You'll find 10 crystals that contain strontium listed below together with their transverse speed of sound, shear modulus and longitudinal speed of sound, each calculated with PET-OMat-S+D3(BJ) using UPET.

```
crystal              transverse speed of sound (km/s)  shear modulus (GPa)  longitudinal speed of sound (km/s)
SrCaH4 (P4/mmm)                                  3.61                32.64                                 5.8
SrCaH4 (P4/nmm)                                  3.51                30.79                                 5.7
Sr6GeO8 (Fm-3m)                                  3.43                56.11                                 5.9
Sr2CaGa3Si3H3 (R3)                               3.42                47.14                                 5.5
SrCa2MgSi2 (Pmc2_1)                              3.14                26.52                                 5.2
Sr4Se3S (Pm-3m)                                  2.63                30.24                                 4.4
Sr3AsCl3 (Pm-3m)                                 2.60                22.57                                 4.4
Sr3SbCl3 (Pm-3m)                                 2.37                18.81                                 4.0
Sr2AlIn3S8 (Pm)                                  2.33                20.92                                 4.1
Cs5Sr2BiSb2 (I4mm)                               1.37                 8.33                                 2.5
```

The transverse speed of sound ranges from 1.37 km/s for Cs5Sr2BiSb2 up to 3.61 km/s for SrCaH4 (P4/mmm). There is a general tendency for the longitudinal speed of sound to be higher where the transverse speed of sound is higher. SrCaH4 (P4/mmm) goes against this: its transverse speed of sound is higher than that of Sr6GeO8 (3.61 km/s against 3.43 km/s), yet its longitudinal speed of sound is lower (5.8 km/s against 5.9 km/s). Averaged over the 4 crystals that contain calcium, the transverse speed of sound is 3.42 km/s. For the others it is 2.46 km/s.